**Calculated minimum direct gaps for crystals of space group P-3m1**

The minimum direct gaps given below for 9 crystals of space group P-3m1 come from calculations with LDA+U in SIESTA. The column of mean atomic masses is derived from the formulas, not from the calculations.

| crystal | mean atomic mass (u) | minimum direct gap (eV) |
|---|---|---|
| ScGaCu2O4 | 38.2 | 2.2 |
| ScAlCu2O4 | 32.9 | 2.6 |
| AlInCu2Se4 | 73.1 | 0.8 |
| Ca2NiPtO6 | 43.0 | 1.3 |
| AlInCu2S4 | 49.6 | 1.4 |
| AlInCu2O4 | 41.6 | 1.9 |
| AlGaCu2O4 | 36.0 | 2.8 |
| Sr2NiPtO6 | 52.5 | 1.2 |
| ScInCu2O4 | 43.9 | 1.7 |

At one end of the range sits AlGaCu2O4, whose minimum direct gap is 2.8 eV, and at the other end sits AlInCu2Se4, with 0.8 eV. The minimum direct gap tends to run against the mean atomic mass, being smaller for most crystals whose mean atomic mass is higher.

AlInCu2S4 and Ca2NiPtO6 go against this tendency: with a mean atomic mass of 49.6 u, AlInCu2S4 exceeds Ca2NiPtO6 (43.0 u) in this respect, yet its minimum direct gap, 1.4 eV, is larger than that of Ca2NiPtO6, 1.3 eV. The minimum direct gap drops steadily along AlInCu2O4 1.9 eV, AlInCu2S4 1.4 eV, AlInCu2Se4 0.8 eV, as one element is replaced by the next heavier member of its group.